None of the numbers in this table were measured. They are the band gap and formation energy of 18 crystals that contain chlorine, computed with PBEsol in Quantum ESPRESSO 7.5. Unlike the other columns, the mean atomic mass requires no calculation of the crystal. The formula alone fixes it.

| crystal | structure | mean atomic mass (u) | band gap (eV) | formation energy (eV/atom) |
|---|---|---|---|---|
| Li6AsClO5 | F-43m | 17.8 | 3.797 | −1.90 |
| NaAgBrCl | R3m | 61.6 | 2.104 | −1.07 |
| Mg4AsNCl2 | I-4m2 | 32.1 | 1.185 | −1.01 |
| Co4AsC2Cl | P-6m2 | 46.3 | 0.000 | 0.12 |
| Cs3BiCl6 | Fm-3m | 82.0 | 3.858 | −1.65 |
| Ag3BrCl2 | I4/mmm | 79.1 | 0.435 | −0.41 |
| SrTaP2Cl | Ima2 | 73.2 | 0.000 | −0.97 |
| Cu2NCl | P-6m2 | 44.1 | 0.000 | 0.48 |
| BaHCl | P6_3/mmc | 57.9 | 2.913 | −1.60 |
| NaClO3 | P2_13 | 21.3 | 5.598 | −0.77 |
| CsMgCl3 | R-3m | 52.7 | 4.981 | −2.04 |
| Li6NCl3 | P-3m1 | 16.2 | 2.074 | −1.31 |
| Hg2P3Cl | C2/c | 88.3 | 1.007 | −0.24 |
| Na6ICl5 | Cmmm | 36.8 | 4.449 | −1.74 |
| Zn4Cd2Hg2P4BrCl3 | Fmm2 | 74.9 | 1.218 | −0.40 |
| Na2ScH4ClO4 | P4/nmm | 16.2 | 4.476 | −1.77 |
| NaSr2AsCl2 | P-6m2 | 57.3 | 0.159 | −1.63 |
| SnPbCl2O | Pmmn | 82.6 | 1.594 | −1.20 |

There is a general tendency in the table for a larger band gap to go along with a lower formation energy. The tendency does not hold everywhere. Compared with NaSr2AsCl2, NaClO3 has a larger band gap (5.598 eV against 0.159 eV) but a higher formation energy (−0.77 eV/atom against −1.63 eV/atom). These results say nothing about whether each crystal can be made in practice, and some of the crystals exist only as calculated structures.